Listed are 8 crystals of space group Pmm2 that contain selenium with their density and maximum zone-centre phonon frequency without LO shift, all calculated with LDA as implemented in SIESTA.

```
crystal   density (g/cm³)  max. phonon at Γ, no LO shift (cm⁻¹)
KGaSeO                3.9                                440.93
MgMnTeSe              4.2                                276.89
MgZnTeSe              4.5                                294.33
MgCdTeSe              4.8                                277.71
MgHgTeSe              5.9                                284.86
CdHgTeSe              6.9                                186.65
ZnHgTeSe              7.0                                201.69
PdPtTeSe              9.0                                264.23
```

The maximum zone-centre phonon frequency without LO shift tends to run against the density: a higher density usually comes with a lower maximum zone-centre phonon frequency without LO shift. Compare MgHgTeSe with MgMnTeSe: the density is 5.9 g/cm³ against 4.2 g/cm³, while the maximum zone-centre phonon frequency without LO shift is 284.86 cm⁻¹ against 276.89 cm⁻¹, so the maximum zone-centre phonon frequency without LO shift of MgHgTeSe is higher despite its higher density. For the 4 crystals that contain magnesium, the mean density comes to 4.8 g/cm³, while the other crystals give 6.7 g/cm³.